Below are ionisation energy, surface energy and minimum direct gap of 10 films with (010) faces. All values were calculated with PBEsol in Quantum ESPRESSO.

```
crystal            crystal structure    film  ionisation energy (eV)  surface energy (J/m²)  minimum direct gap (eV)
Zn2SeS(010)                   Pmc2_1  20.2 Å                    5.66                  0.398                     1.64
TiSnO4(010)                     Cmmm  13.3 Å                    7.33                  0.785                     1.86
Al2GaInS6(010)                    Cm   5.5 Å                    6.06                  0.367                     1.84
Al3AsP2(010)                    Imm2  11.8 Å                    5.51                  0.993                     1.52
BaSeO3(010)                   P2_1/m   8.5 Å                    6.00                  0.508                     3.54
MgZn2O3(010)                    Imm2   4.8 Å                    5.93                  1.093                     2.25
Sn2Pb3Te3Se2(010)               Imm2   6.3 Å                    4.00                  0.173                     0.67
GaIn2As3(010)                     Cc   6.3 Å                    4.97                  0.618                     0.72
PtI2(010)                     P2_1/c   8.5 Å                    5.54                  0.382                     0.72
BaSn2PbS4(010)                  C2/m   8.4 Å                    4.05                  0.296                     1.51
```

The largest minimum direct gap belongs to BaSeO3(010) (3.54 eV), the smallest to Sn2Pb3Te3Se2(010) (0.67 eV). A larger minimum direct gap is mostly found in crystals whose ionisation energy is higher.

TiSnO4(010) does not fit this trend. Its ionisation energy is higher than that of BaSeO3(010) (7.33 eV against 6.00 eV), yet its minimum direct gap is smaller (1.86 eV against 3.54 eV). BaSeO3(010) and MgZn2O3(010) have nearly the same ionisation energy, 6.00 eV and 5.93 eV, but their minimum direct gap differs clearly: 3.54 eV against 2.25 eV.